# Table of energy above the bulk and band gap for a set of sheets that contain gallium

We ran PBE+D3(BJ) calculations in VASP 6.6.1 for 17 sheets that contain gallium. The table gives the resulting energy above the bulk and band gap for each of them.

```
crystal              form  energy above the bulk (J/m²)  band gap (eV)
ScGaO3           2 layers                         0.928            0.0
ScGaS3           3 layers                         0.619            0.0
YGaSe3           2 layers                         0.517            0.0
GaSbTe3      single layer                         0.503            0.0
GaInO2           4 layers                         0.493            0.0
GaTlS2           4 layers                         0.424            0.0
Ta2GaBiSe8       2 layers                         0.379            0.6
GaBiCS           2 layers                         0.375            0.3
GaIn5Te2Se4      2 layers                         0.323            0.8
GaGeTe           2 layers                         0.316            0.5
Ga2In2Se3S       2 layers                         0.302            1.2
Ga4TeSe3     single layer                         0.299            1.6
Ga4TeSe2S    single layer                         0.299            1.5
AlGaIn2Se6   single layer                         0.287            1.2
GaIn3Te2Se2  single layer                         0.281            1.2
Ga2Te2ICl        3 layers                         0.255            1.5
GaSBr        single layer                         0.250            1.4
```

ScGaO3 stands out with the highest energy above the bulk in the table (0.928 J/m²), and GaSBr has the lowest energy above the bulk (0.250 J/m²). On the whole, the band gap and the energy above the bulk run against each other: where the band gap is larger, the energy above the bulk tends to be lower. Not every crystal fits, though. Ga4TeSe3 has a band gap of 1.6 eV against 1.4 eV for GaSBr, but its energy above the bulk, at 0.299 J/m², is higher than the 0.250 J/m² of GaSBr. Ga4TeSe2S does not follow the tendency either. Its band gap of 1.5 eV is larger than the 1.2 eV of GaIn3Te2Se2, while its energy above the bulk of 0.299 J/m² is higher than that of GaIn3Te2Se2, which is 0.281 J/m².